For 15 films with (10-10) faces, density of states near the Fermi level and work function were calculated with VASP 6.6.1 at the r2SCAN level, and the results are collected below. These results rest on structures relaxed earlier with PBE.

```
crystal	crystal structure	film	DOS within 0.2 eV of the Fermi level (states/eV per atom)	work function (eV)
NiS(10-10)	NiAs type	14.9 Å	0.679	5.5
NbReSi(10-10)	P-62m	11.9 Å	0.449	4.5
Al5Mo(10-10)	P6_322	4.3 Å	0.609	4.5
Hf2TiC3(10-10)	P-3m1	8.4 Å	0.494	3.7
NiAuSn2(10-10)	P-3m1	10.9 Å	0.573	4.5
NiSb(10-10)	NiAs type	13.7 Å	0.591	4.7
TiAl(10-10)	P-3m1	5.1 Å	1.185	4.2
YAlNi(10-10)	P-62m	6.0 Å	0.789	2.9
YMgTl(10-10)	P-62m	13.1 Å	0.588	3.5
Ta2NbN3(10-10)	P-62c	4.5 Å	0.708	4.4
HfN(10-10)	NiAs type	10.9 Å	0.365	4.0
Zr2HfN3(10-10)	P-3m1	8.4 Å	0.433	3.7
ZrHf2CN2(10-10)	P-3m1	11.3 Å	0.238	3.8
Ti3CN2(10-10)	P-3m1	7.9 Å	0.405	4.0
AlNi(10-10)	R-3m	5.5 Å	0.693	4.4
```

As far as this table goes, knowing the work function says little about the density of states near the Fermi level. Taking the 4 crystals that contain aluminium separately, their mean density of states near the Fermi level is 0.819 states/eV per atom, and that of the others 0.502 states/eV per atom. The highest density of states near the Fermi level in the table belongs to TiAl(10-10), at 1.185 states/eV per atom, and the lowest to ZrHf2CN2(10-10), at 0.238 states/eV per atom.